Elastic constant C12, volume per atom and elastic constant C13 of crystals of space group I4/mmm that contain oxygen

Listed below are 16 crystals of space group I4/mmm that contain oxygen with their elastic constant C12, volume per atom and elastic constant C13, as calculated with PBE in the unnamed code.

<table>
<tr><th>crystal</th><th>C12 (GPa)</th><th>volume per atom (Å³)</th><th>C13 (GPa)</th></tr>
<tr><td>Zr3NbO8</td><td>118</td><td>11.0</td><td>114.0</td></tr>
<tr><td>TaNbAl2Pb4O12</td><td>106</td><td>12.5</td><td>111.9</td></tr>
<tr><td>Ba4TaNbAl2O12</td><td>78</td><td>13.1</td><td>99.1</td></tr>
<tr><td>Sr4TaNbAl2O12</td><td>101</td><td>12.3</td><td>95.2</td></tr>
<tr><td>VO2</td><td>74</td><td>23.7</td><td>77.2</td></tr>
<tr><td>Ba3V2O7</td><td>85</td><td>14.0</td><td>71.2</td></tr>
<tr><td>Sr4Hf3O10</td><td>60</td><td>14.8</td><td>71.0</td></tr>
<tr><td>Ba3Zr2O7</td><td>61</td><td>16.3</td><td>68.5</td></tr>
<tr><td>Ba3Sn2O7</td><td>57</td><td>15.9</td><td>67.5</td></tr>
<tr><td>LiAuO</td><td>70</td><td>13.9</td><td>46.3</td></tr>
<tr><td>Bi2SeO2</td><td>68</td><td>19.1</td><td>39.6</td></tr>
<tr><td>LiAgO</td><td>68</td><td>13.7</td><td>39.5</td></tr>
<tr><td>Sc2SeO2</td><td>59</td><td>15.0</td><td>37.1</td></tr>
<tr><td>BaO2</td><td>56</td><td>17.0</td><td>35.3</td></tr>
<tr><td>K2NiO2</td><td>16</td><td>20.7</td><td>17.6</td></tr>
<tr><td>Rb2NiO2</td><td>15</td><td>23.7</td><td>16.0</td></tr>
</table>

A larger volume per atom mostly went together with a lower elastic constant C12. Compared with Sc2SeO2, VO2 had a larger volume per atom, 23.7 Å³ against 15.0 Å³, but a higher elastic constant C12, 74 GPa against 59 GPa, contrary to the tendency. A mean volume per atom of 12.2 Å³ was found for the 4 crystals that contain niobium, compared with 17.3 Å³ for the remainder.